GPAW calculations with PBE give the density, volume per atom and bulk modulus of the 14 crystals with the half-Heusler structure listed here.

```
crystal  density (g/cm³)  volume per atom (Å³)  bulk modulus (GPa)
LiZnN               4.77                 10.02              114.39
NbNiSi              6.55                 15.18              177.51
LaOF                6.03                 15.96              120.54
ZrCoAs              7.52                 16.57              152.40
LiZnAs              4.59                 17.74               54.93
MnAuSi              8.55                 18.14              110.11
LiAgS               4.48                 18.15               52.81
LiHgP               6.74                 19.59               53.01
TaRuSb             11.36                 19.68              177.32
NaLiS               1.72                 19.95               33.64
YAlAu               7.21                 24.03               78.65
YInPd               6.92                 24.80               74.26
CaMgSi              2.00                 25.59               43.87
KNaSe               2.37                 32.94               19.09
```

Among these crystals, NbNiSi shows the highest bulk modulus and KNaSe the lowest, with 177.51 GPa and 19.09 GPa. A higher bulk modulus tends to go with a higher density. An exception is NbNiSi: its bulk modulus is higher than that of MnAuSi (177.51 GPa against 110.11 GPa), yet its density is lower (6.55 g/cm³ against 8.55 g/cm³). The trend also fails for LiZnN versus LiHgP, where the higher bulk modulus of LiZnN (114.39 GPa vs. 53.01 GPa) is accompanied by a lower density (4.77 g/cm³ vs. 6.74 g/cm³).

With PBE, volumes usually come out slightly large and densities slightly low compared with measurement.